### Work function, density of states near the Fermi level and energy above the bulk of sheets that contain tungsten

Listed below are work function, density of states near the Fermi level and energy above the bulk of 6 sheets that contain tungsten. Every value was calculated with rev-vdW-DF2 using Quantum ESPRESSO.

```
crystal,form,work function (eV),DOS within 0.2 eV of the Fermi level (states/eV per atom),energy above the bulk (J/m²)
VWMoS6,2 layers,6.03,0.42,0.5
ReWS4,2 layers,4.53,0.46,0.4
ReW2S6,single layer,4.27,0.52,0.4
HfWSe4,2 layers,5.76,0.54,0.4
Zr2TiWSe8,single layer,5.23,0.55,0.4
NbWTe4,2 layers,5.22,0.59,0.4
```

The density of states near the Fermi level and the energy above the bulk tend to move in opposite directions: a crystal whose density of states near the Fermi level is higher usually has a lower energy above the bulk. Looking at the density of states near the Fermi level alone, the range runs from 0.42 states/eV per atom for VWMoS6 to 0.59 states/eV per atom for NbWTe4. On average, the density of states near the Fermi level is 0.47 states/eV per atom for the 3 crystals that contain sulfur and 0.56 states/eV per atom for the others.